# Calculated net spin moment per atom and density of states near the Fermi level of crystals of space group F-43m

Listed below are the net spin moment per atom and density of states near the Fermi level of 9 crystals of space group F-43m, each computed at the PBE level with VASP 6.6.1. These calculations were performed on structures previously relaxed with PBEsol.

| crystal | net moment per atom (μB) | DOS within 0.2 eV of the Fermi level (states/eV per atom) |
|---|---|---|
| CoNi2Ru | 0.934 | 1.50 |
| BeCoNiGe | 0.205 | 0.58 |
| SrCaScIrO6 | 0.000 | 0.55 |
| FeCoNi2 | 1.370 | 1.09 |
| RbKRhF6 | 0.111 | 0.80 |
| SrCaScReO6 | 0.092 | 0.41 |
| NbFeCoSi | 0.493 | 0.30 |
| KNaVF6 | 0.111 | 0.82 |
| MnCoNi2 | 1.462 | 1.54 |

On the whole, the density of states near the Fermi level and the net spin moment per atom rose together: crystals whose density of states near the Fermi level was higher mostly also had a larger net spin moment per atom. Compared with NbFeCoSi, RbKRhF6 had a higher density of states near the Fermi level (0.80 states/eV per atom against 0.30 states/eV per atom) but a smaller net spin moment per atom (0.111 μB against 0.493 μB), contrary to the trend.